This table gives minimum direct gaps for 16 crystals that contain lithium. The values are not measured. They were calculated with G0W0@LDA, using ABINIT 10.8.3. Before these calculations, the structures had been relaxed with PBE, which is a different method. The mean atomic mass in the table is not a result of the calculations. It follows directly from the chemical formula.

\begin{tabular}{lrrr}
\hline
crystal & structure & mean atomic mass (u) & minimum direct gap (eV) \\
\hline
Li2Te & antifluorite & 47 & 4.480 \\
LiCuCl2 & P3m1 & 35 & 3.100 \\
LiH & rock salt & 4 & 4.644 \\
LiF & rock salt & 13 & 13.575 \\
LiNbO3 & P4mm & 30 & 4.446 \\
LiNbO3 & R3m & 30 & 5.521 \\
Li3Bi & Fm-3m & 57 & 1.666 \\
NaLiS & half-Heusler & 21 & 4.781 \\
LiCl & zinc blende & 21 & 8.821 \\
CaLiF3 & cubic perovskite & 21 & 10.711 \\
LiNbO3 & cubic perovskite & 30 & 3.671 \\
LiCl & wurtzite & 21 & 8.809 \\
Li3As & Fm-3m & 24 & 3.160 \\
Li3Sb & Fm-3m & 36 & 3.133 \\
LiCl & CsCl type & 21 & 7.595 \\
KLiTe & P4/nmm & 58 & 3.651 \\
\hline
\end{tabular}

Among these crystals, the minimum direct gap ranges from 1.666 eV for Li3Bi to 13.575 eV for LiF. As a rule of thumb for this table, the higher the mean atomic mass, the smaller the minimum direct gap. Not every pair of crystals follows it. Compare Li2Te and Li3As. Li2Te has the higher mean atomic mass, 47 u against 24 u. Its minimum direct gap, however, is larger: 4.480 eV against 3.160 eV. Consider the series Li3As 3.160 eV, Li3Sb 3.133 eV, Li3Bi 1.666 eV. One element is replaced by the next one down the same group, and each time the minimum direct gap decreases.